# Formation energy and mean nearest-neighbour distance of crystals of four elements from calculation

Calculations with PBEsol in GPAW supplied the formation energy and mean nearest-neighbour distance shown here for 12 crystals of four elements.

\begin{tabular}{lrr}
\hline
crystal & formation energy (eV/atom) & mean nearest-neighbour distance (Å) \\
\hline
ZnPbSbP (I2\_12\_12\_1) & 0.0814 & 2.51 \\
In2NiAuPd2 (P3m1) & -0.3485 & 2.68 \\
Ti6Nb2Si7Ge (Pmmm) & -0.5425 & 2.59 \\
TaSnPbC (P3m1) & 0.5350 & 2.43 \\
Sr2ZrSnO6 (P4/mmm) & -2.8364 & 2.21 \\
V2GeSnH2 (Pmm2) & -0.1405 & 2.09 \\
Al2B4P3N3 (C2) & -0.2970 & 1.73 \\
LiBeCuIr (F-43m) & -0.1410 & 2.40 \\
ZrSnTe2S2 (Cc) & -0.7206 & 2.65 \\
LiFe6Ge3Sn (R3m) & -0.1337 & 2.44 \\
HfTiCo4Ge4 (Cmmm) & -0.4095 & 2.40 \\
Ge2Sb2Te3Se2 (Cm) & -0.1142 & 2.75 \\
\hline
\end{tabular}

TaSnPbC has the highest formation energy in the table, at 0.5350 eV/atom, and Sr2ZrSnO6 the lowest, at -2.8364 eV/atom. Here, formation energy and mean nearest-neighbour distance show no consistent connection.